A table of crystals that contain niobium with their formation energy and volume per atom

Below are 10 crystals that contain niobium. Their formation energy and volume per atom come from PBE calculations carried out in VASP. Only the mean atomic mass is taken from the formula. The other values are calculated.

```
crystal,structure,formation energy (eV/atom),mean atomic mass (u),volume per atom (Å³)
ZrNb3B8,P6/mmm,-0.802,38,9.5
Nb3VN4,P-6m2,-1.135,48,10.4
Ta3Nb3PN5,C2,-0.945,77,11.8
NaNbO3,Cmcm,-2.537,33,12.1
Nb6Cr3Ni3C2,Imm2,-0.254,65,13.5
Nb2MnP,I-4,-0.560,68,14.8
TiNbAl2Pt4,P4/mmm,-0.796,122,15.5
Ti2NbGe6,C222,-0.397,69,16.2
NbW2Mo2,Fmmm,-0.042,130,16.3
NbIn7,Im-3m,0.214,112,24.5
```

Comparing any two crystals, the one with the higher formation energy usually has the larger volume per atom too. The tendency does not hold for ZrNb3B8 and NaNbO3. Although ZrNb3B8 has the higher formation energy, -0.802 eV/atom compared with -2.537 eV/atom, its volume per atom of 9.5 Å³ is smaller than the 12.1 Å³ of NaNbO3.

A second case of this kind involves Nb6Cr3Ni3C2 and TiNbAl2Pt4. Here Nb6Cr3Ni3C2 has the higher formation energy (-0.254 eV/atom versus -0.796 eV/atom), and still the volume per atom of Nb6Cr3Ni3C2, 13.5 Å³, is smaller than that of TiNbAl2Pt4, 15.5 Å³. NbIn7 has the largest volume per atom in the table, 24.5 Å³, and ZrNb3B8 the smallest, 9.5 Å³.